The density of states near the Fermi level, formation energy and volume per atom of 10 crystals that contain palladium were obtained from PBEsol calculations performed with VASP 6.6.1 and are collected in the table.

| crystal | structure | DOS within 0.2 eV of the Fermi level (states/eV per atom) | formation energy (eV/atom) | volume per atom (Å³) |
|---|---|---|---|---|
| Co2Pd | P6_3/mmc | 1.17 | 0.23 | 12.217 |
| Ni3Pd | Pmmn | 1.93 | 0.06 | 11.537 |
| Fe3Pd5 | Pm | 0.83 | -0.01 | 13.609 |
| AgAuPd2 | Pmm2 | 0.55 | -0.05 | 15.628 |
| TiGaAgPd | F-43m | 0.57 | -0.34 | 15.217 |
| NiPd2Sn | Pmmn | 0.50 | -0.39 | 14.678 |
| NiPd2RuGe4 | Pm | 0.30 | -0.40 | 14.790 |
| Pd2PtIrGe4 | Pm | 0.29 | -0.49 | 15.751 |
| NiPd3Si3Ge | Pm | 0.27 | -0.56 | 14.219 |
| Ni2Pd4Si3 | Amm2 | 0.23 | -0.71 | 12.863 |

Among the crystals listed, the density of states near the Fermi level is highest for Ni3Pd, at 1.93 states/eV per atom, and lowest for Ni2Pd4Si3, at 0.23 states/eV per atom. Crystals with a higher density of states near the Fermi level tend to have a higher formation energy as well. Not every pair fits. For Ni3Pd the density of states near the Fermi level is 1.93 states/eV per atom and the formation energy is 0.06 eV/atom. For Co2Pd they are 1.17 states/eV per atom and 0.23 eV/atom. The formation energy of Ni3Pd is lower, although its density of states near the Fermi level is higher. A mean density of states near the Fermi level of 0.29 states/eV per atom is obtained for the 3 crystals that contain germanium, compared with 0.83 states/eV per atom for the rest.